Listed below are 13 films with (010) faces. For each, the work function and density of states near the Fermi level were obtained by calculation with vdW-DF-cx in SIESTA. All calculations use structures relaxed beforehand with PBE.

| crystal | crystal structure | film | work function (eV) | DOS within 0.2 eV of the Fermi level (states/eV per atom) |
|---|---|---|---|---|
| CoNiPt(010) | Imm2 | 7.3 Å | 4.81 | 1.442 |
| W3MoSi8(010) | Cmmm | 11.8 Å | 4.48 | 0.463 |
| Sc2Pt3Si2(010) | Pbam | 8.7 Å | 3.54 | 0.497 |
| PdPtSiGe(010) | Pmc2_1 | 18.5 Å | 4.67 | 0.393 |
| PdPtSi2(010) | Pmc2_1 | 6.1 Å | 4.92 | 0.483 |
| WMoC(010) | P2_12_12 | 7.8 Å | 3.48 | 0.668 |
| Ba3Al2Si2(010) | Immm | 5.1 Å | 0.28 | 0.570 |
| In3Ag2Au3Pd4(010) | Imm2 | 18.9 Å | 4.33 | 0.375 |
| TaW(010) | Cmmm | 9.3 Å | 4.44 | 0.781 |
| Ru2AsP(010) | Pmc2_1 | 19.4 Å | 3.99 | 0.533 |
| NaY2ScS4(010) | C2/m | 3.9 Å | 2.29 | 0.591 |
| VMo4(010) | Fmmm | 6.7 Å | 4.50 | 1.172 |
| LaNiC2(010) | Amm2 | 9.1 Å | 3.12 | 0.471 |

The density of states near the Fermi level ranges from 0.375 states/eV per atom for In3Ag2Au3Pd4(010) to 1.442 states/eV per atom for CoNiPt(010). The work function gives no reliable indication of the density of states near the Fermi level in this set. Averaged over the 3 crystals that contain palladium, the density of states near the Fermi level is 0.417 states/eV per atom, compared with 0.719 states/eV per atom for the others.